**Crystals of the Cu3Au type: formation energy and lattice parameter a from calculation**

For each of 15 crystals of the Cu3Au type, the following table gives the formation energy and lattice parameter a as calculated with optB88-vdW in VASP.

```
crystal  formation energy (eV/atom)  a (Å)
YAl3                        -0.4682   4.27
Ga3Rh                       -0.0900   3.96
Cu3Pt                       -0.1434   3.73
YGa3                        -0.5404   4.28
FeCu3                        0.2261   3.64
Ti3Cu                        0.0023   3.96
Sc3Cu                        0.0112   4.31
Al3Cu                       -0.0411   3.93
In3Rh                        0.0875   4.36
Al3Co                       -0.2254   3.79
Hf3Cu                        0.0651   4.26
AgAu3                       -0.0525   4.15
AlCo3                       -0.1898   3.56
Zr3Cu                        0.0132   4.30
Al3Rh                       -0.4805   3.87
```

The smallest lattice parameter a is found for AlCo3 (3.56 Å), the largest lattice parameter a for In3Rh (4.36 Å). Comparing the formation energy with the lattice parameter a across the table reveals no systematic trend. In Al3Rh 3.87 Å, Ga3Rh 3.96 Å, In3Rh 4.36 Å, only one element changes, moving down its group, and the lattice parameter a goes up with each step.